# Calculated volume per atom and basal-plane Drude plasma energy of crystals of space group P-6m2

This table summarizes calculated values of volume per atom and basal-plane Drude plasma energy for 11 crystals of space group P-6m2. Each value comes from PBEsol, as implemented in the unnamed plane-wave code.

\begin{tabular}{lrr}
\hline
crystal & volume per atom (Å³) & basal-plane Drude plasma energy (eV) \\
\hline
HfGeN2 & 12.26 & 1.69 \\
TaVN2 & 9.57 & 2.84 \\
LaZnAl & 22.95 & 3.33 \\
NbRuN2 & 10.29 & 4.06 \\
Nb2MoN3 & 10.40 & 4.35 \\
TaW2CN2 & 10.30 & 4.77 \\
TaMoN2 & 10.28 & 5.27 \\
Pt3Ir & 14.88 & 7.07 \\
WMoN2 & 10.00 & 7.39 \\
Cu2AgSn & 17.34 & 8.27 \\
In3Ag & 22.70 & 8.61 \\
\hline
\end{tabular}

The highest basal-plane Drude plasma energy in the table belongs to In3Ag (8.61 eV), and the lowest to HfGeN2 (1.69 eV). Knowing the basal-plane Drude plasma energy of a crystal in this set says little about its volume per atom. If we separate the 7 crystals that contain nitrogen from the rest, their mean basal-plane Drude plasma energy is 4.34 eV, against 6.82 eV for the others.